Results for films that contain calcium: surface energy and mean nearest-neighbour distance

We calculate the surface energy and mean nearest-neighbour distance of 12 films that contain calcium with r2SCAN, using VASP, and collect the values in the table below.

| crystal | crystal structure | film | surface energy (J/m²) | mean nearest-neighbour distance (Å) |
|---|---|---|---|---|
| CaB6(110) | Pm-3m | 5.8 Å | 3.05 | 1.8382 |
| Ca2ZnN2(100) | I4/mmm | 7.1 Å | 1.37 | 1.9910 |
| CaCuP(11-20) | P6_3/mmc | 8.0 Å | 1.19 | 2.4458 |
| CaLiN(010) | Pnma | 5.4 Å | 1.18 | 2.0880 |
| Ca2BrN(11-20) | R-3m | 7.3 Å | 0.89 | 2.4593 |
| CaCdPb(10-10) | P-62m | 6.7 Å | 0.84 | 3.0668 |
| CaMg2Sb2(10-11) | P-3m1 | 7.1 Å | 0.78 | 2.8177 |
| CaAg(001) | Cmcm | 13.7 Å | 0.73 | 2.9767 |
| Ca2AuN(010) | Cmcm | 9.7 Å | 0.67 | 2.5096 |
| Ca2Si(111) | antifluorite | 12.4 Å | 0.55 | 3.0960 |
| Ca3Au(010) | Pnma | 4.9 Å | 0.53 | 2.9729 |
| CaBr2(001) | rutile | 4.4 Å | 0.25 | 2.7923 |

The table shows a tendency for the mean nearest-neighbour distance to decrease as the surface energy increases. Counter to this tendency, the mean nearest-neighbour distance of CaCdPb(10-10) (3.0668 Å) is larger than that of CaBr2(001) (2.7923 Å), even though the surface energy of CaCdPb(10-10) is higher (0.84 J/m² vs 0.25 J/m²). Another exception involves CaMg2Sb2(10-11) and Ca2AuN(010). The surface energy of CaMg2Sb2(10-11) is higher than that of Ca2AuN(010), at 0.78 J/m² versus 0.67 J/m², but its mean nearest-neighbour distance of 2.8177 Å is larger than the 2.5096 Å of Ca2AuN(010).